For each of 6 crystals with the Heusler structure that contain lead, we calculated the lattice parameter a, minimum optical phonon frequency and maximum zone-centre phonon frequency without LO shift with PBEsol, using SIESTA 5.4.2.

\begin{tabular}{lrrr}
\hline
crystal & a (Å) & min. optical phonon at Γ (cm⁻¹) & max. phonon at Γ, no LO shift (cm⁻¹) \\
\hline
Li2MgPb & 6.7718 & 143.29 & 336.43 \\
Li2CdPb & 6.7431 & 83.30 & 328.79 \\
NaLi2Pb & 6.9674 & 138.50 & 294.86 \\
ZnNi2Pb & 6.1056 & 114.19 & 183.90 \\
NiCu2Pb & 6.1176 & 108.46 & 181.31 \\
ScAuPb2 & 7.1963 & 58.90 & 144.39 \\
\hline
\end{tabular}

On the whole, the higher the minimum optical phonon frequency, the higher the maximum zone-centre phonon frequency without LO shift. The trend has exceptions. ZnNi2Pb has a higher minimum optical phonon frequency than Li2CdPb (114.19 cm⁻¹ against 83.30 cm⁻¹), yet its maximum zone-centre phonon frequency without LO shift, 183.90 cm⁻¹, is lower than that of Li2CdPb, 328.79 cm⁻¹.